Each of the 8 crystals that contain fluorine in the table has its net spin moment per atom and mean nearest-neighbour distance from a calculation with PBEsol, run in Quantum ESPRESSO 7.5.

| crystal | structure | net moment per atom (μB) | mean nearest-neighbour distance (Å) |
|---|---|---|---|
| RbMnF3 | cubic perovskite | 0.000 | 2.2776 |
| Cs2LiMoF6 | Fm-3m | 0.300 | 2.2732 |
| Cs2InCoF6 | Fm-3m | 0.229 | 2.2731 |
| KNiF3 | cubic perovskite | 0.000 | 2.1514 |
| CrAgF3 | I4/mcm | 0.753 | 2.1334 |
| VMnCuF6 | P4_2nm | 0.778 | 1.9912 |
| MnNiF4 | P4/nbm | 0.500 | 1.9815 |
| LiVF4 | I4_1/a | 0.333 | 1.9438 |

There is a tendency for the net spin moment per atom to be smaller in crystals whose mean nearest-neighbour distance is larger. Cs2LiMoF6 and KNiF3 go against the tendency. With 2.2732 Å against 2.1514 Å, the mean nearest-neighbour distance of Cs2LiMoF6 is larger, while its net spin moment per atom, 0.300 μB, is larger than that of KNiF3, 0.000 μB.

The trend also fails for CrAgF3 relative to LiVF4. Although its mean nearest-neighbour distance is larger (2.1334 Å versus 1.9438 Å), CrAgF3 has a net spin moment per atom of 0.753 μB, which is larger than the 0.333 μB of LiVF4. RbMnF3 has the largest mean nearest-neighbour distance in the table, 2.2776 Å, and LiVF4 has the smallest, at 1.9438 Å. These results say nothing about whether each crystal can be made, and some of the crystals exist only on paper.